Computed shear modulus and maximum zone-centre phonon frequency without LO shift for a set of crystals of space group P3m1

Listed below are 8 crystals of space group P3m1 with their shear modulus and maximum zone-centre phonon frequency without LO shift. All values were computed with PBE using the unnamed plane-wave code.

```
crystal     shear modulus (GPa)  max. phonon at Γ, no LO shift (cm⁻¹)
Al3GaIn2N6                83.63                                787.77
Y2GaN3                    34.55                                643.96
SrCeO3                    25.72                                493.67
Si3Ge3Sn2                 36.67                                402.62
GaIn2As2P                 29.79                                334.07
Ga2InAs2P                 35.03                                312.40
AlGaIn2Sb4                22.68                                298.16
NaCuCl2                    3.17                                222.28
```

The maximum zone-centre phonon frequency without LO shift ranges from 222.28 cm⁻¹ for NaCuCl2 to 787.77 cm⁻¹ for Al3GaIn2N6. A higher maximum zone-centre phonon frequency without LO shift mostly goes with a higher shear modulus in these crystals. An exception is SrCeO3: its maximum zone-centre phonon frequency without LO shift is higher than that of Ga2InAs2P (493.67 cm⁻¹ against 312.40 cm⁻¹), yet its shear modulus is lower (25.72 GPa against 35.03 GPa). Whether each of these crystals can actually be made is not determined by such calculations, and some are known only on paper.